The table below lists the calculated work function and surface energy of 11 films with (100) faces. All values were obtained with LDA in SIESTA 5.4.2.

```
crystal        crystal structure    film  work function (eV)  surface energy (J/m²)
Y3Au2(100)                P4/mbm  12.1 Å                3.15                  1.586
NbW(100)                    Cmmm   6.4 Å                3.60                  4.038
TiSiGe(100)                 Fdd2   3.7 Å                3.95                  2.022
CaPd2Si2(100)             I4/mmm   8.3 Å                4.15                  1.538
Sc2InN3(100)                C2/m   4.7 Å                4.32                  2.726
Cu2AuSn3(100)               C2/m  10.9 Å                4.45                  1.099
NiPtSi2(100)              Pmn2_1   7.0 Å                4.94                  2.136
FeCoNi(100)                 C2/m  17.8 Å                5.10                  2.826
InAu3(100)                  Pmmn   4.7 Å                5.17                  1.162
IrRuO4(100)              P-42_1m   6.7 Å                5.82                  2.561
SbO2(100)                   C2/c   8.7 Å                7.22                  1.539
```

The spread in surface energy is bounded by Cu2AuSn3(100), at 1.099 J/m², and NbW(100), at 4.038 J/m². Knowing the surface energy of one of these crystals says little about its work function. The 3 crystals that contain gold have a mean surface energy of 1.282 J/m², the others one of 2.423 J/m². A close match in surface energy does not guarantee a close match in work function. CaPd2Si2(100) and SbO2(100) lie at 1.538 J/m² and 1.539 J/m² in the one, yet at 4.15 eV and 7.22 eV in the other.